### Maximum shift of a host atom and maximum gap near the Fermi level for fluorine interstitials

This table holds calculated maximum shift of a host atom and maximum gap near the Fermi level for 15 fluorine interstitials. The calculations used r2SCAN as implemented in the unnamed code.

<table>
<tr><th>crystal</th><th>crystal structure</th><th>defect</th><th>max. shift of a host atom (Å)</th><th>max. gap near the Fermi level (eV)</th></tr>
<tr><td>BeCd3Se2S2</td><td>Cmm2</td><td>F interstitial, cell of 33 atoms</td><td>2.04</td><td>1.72</td></tr>
<tr><td>CsRbNi2Cl6</td><td>P-6m2</td><td>F interstitial, cell of 31 atoms</td><td>1.56</td><td>1.39</td></tr>
<tr><td>ZnAl3GaCdO8</td><td>R3m</td><td>F interstitial, cell of 29 atoms</td><td>1.07</td><td>1.85</td></tr>
<tr><td>ZnF2</td><td>P4_2/mnm</td><td>F interstitial, cell of 25 atoms</td><td>0.91</td><td>3.23</td></tr>
<tr><td>LiF</td><td>rock salt</td><td>F interstitial, cell of 33 atoms</td><td>0.87</td><td>7.81</td></tr>
<tr><td>ZrVF6</td><td>Fm-3m</td><td>F interstitial, cell of 33 atoms</td><td>0.48</td><td>1.87</td></tr>
<tr><td>Ca3SnSe4</td><td>Pmmm</td><td>F interstitial, cell of 33 atoms</td><td>0.36</td><td>1.25</td></tr>
<tr><td>Y3Sc4N7</td><td>C2/m</td><td>F interstitial, cell of 43 atoms</td><td>0.34</td><td>0.69</td></tr>
<tr><td>Ga3AsN2</td><td>Cmc2_1</td><td>F interstitial, cell of 37 atoms</td><td>0.33</td><td>0.58</td></tr>
<tr><td>AlGa5As3P3</td><td>Pm</td><td>F interstitial, cell of 25 atoms</td><td>0.32</td><td>1.54</td></tr>
<tr><td>Ga7Sb4As3</td><td>Cm</td><td>F interstitial, cell of 29 atoms</td><td>0.31</td><td>0.29</td></tr>
<tr><td>PbSe</td><td>rock salt</td><td>F interstitial, cell of 33 atoms</td><td>0.28</td><td>0.72</td></tr>
<tr><td>AlP</td><td>wurtzite</td><td>F interstitial, cell of 37 atoms</td><td>0.26</td><td>2.28</td></tr>
<tr><td>CdHgS2</td><td>R3m</td><td>F interstitial, cell of 29 atoms</td><td>0.22</td><td>0.66</td></tr>
<tr><td>ZrGeO4</td><td>P4/nbm</td><td>F interstitial, cell of 25 atoms</td><td>0.18</td><td>4.15</td></tr>
</table>

The maximum shift of a host atom and the maximum gap near the Fermi level show no consistent connection here. Mean maximum shift of a host atom: 1.11 Å for the 3 crystals that contain cadmium, 0.52 Å for the rest. Of all entries, the F interstitial in BeCd3Se2S2 shows the largest maximum shift of a host atom (2.04 Å) and the F interstitial in ZrGeO4 the smallest maximum shift of a host atom (0.18 Å).